## Ionisation energy and minimum direct gap of films with (010) faces

Calculated ionisation energy and minimum direct gap are given for 6 films with (010) faces. The calculations were done with PBEsol in CP2K. Relaxation of the structures was done beforehand, with HSE06.

| crystal | crystal structure | film | ionisation energy (eV) | minimum direct gap (eV) |
|---|---|---|---|---|
| Ba3MoO6(010) | C2/m | 6.0 Å | 4.39 | 2.661 |
| CdGeN2(010) | Pna2_1 | 3.4 Å | 5.68 | 1.650 |
| SrZnO2(010) | Pnma | 5.0 Å | 4.10 | 1.137 |
| La2SeNF(010) | C2/m | 8.1 Å | 3.94 | 1.867 |
| HfO2(010) | Pnma | 9.9 Å | 7.40 | 3.988 |
| Sr2ZnBiP(010) | P2_1/m | 6.7 Å | 3.89 | 0.697 |

A tendency is seen between ionisation energy and minimum direct gap. Where the ionisation energy is higher, the minimum direct gap is mostly larger too. CdGeN2(010) is an exception. Its ionisation energy is higher than that of Ba3MoO6(010) (5.68 eV against 4.39 eV). Yet its minimum direct gap, 1.650 eV, is smaller than that of Ba3MoO6(010), 2.661 eV.